Computed maximum zone-centre phonon frequency without LO shift and density of crystals that contain carbon

Below are 13 crystals that contain carbon. For each, the maximum zone-centre phonon frequency without LO shift and density were calculated with WC, using SIESTA.

| crystal | structure | max. phonon at Γ, no LO shift (cm⁻¹) | density (g/cm³) |
|---|---|---|---|
| CaCN2 | R-3m | 2058.73 | 2.31 |
| SrC2 | P-1 | 1835.21 | 3.31 |
| CaC2 | P-1 | 1834.87 | 2.28 |
| Rb2PtC2 | P-3m1 | 1796.04 | 5.08 |
| SiC | P3m1 | 928.51 | 3.17 |
| Ta4GeC3 | P-43m | 698.26 | 10.81 |
| Nb4GeC3 | P-43m | 655.49 | 6.17 |
| TiTaCN | P4/mmm | 626.92 | 10.27 |
| TaC | rock salt | 558.32 | 14.50 |
| ScZn3C2 | P6/mmm | 475.12 | 6.07 |
| LaZn3C2 | P6/mmm | 359.23 | 7.40 |
| Na6TeC | Pmmm | 315.43 | 1.81 |
| Na6SeC | Pmmm | 314.65 | 1.67 |

Among these crystals, the density of TaC is highest, namely 14.50 g/cm³. That of Na6SeC is lowest, namely 1.67 g/cm³. Here the maximum zone-centre phonon frequency without LO shift does not follow the density in any clear way. Consider the 3 crystals that contain tantalum. Their mean density is 11.86 g/cm³. The remaining crystals average 3.93 g/cm³.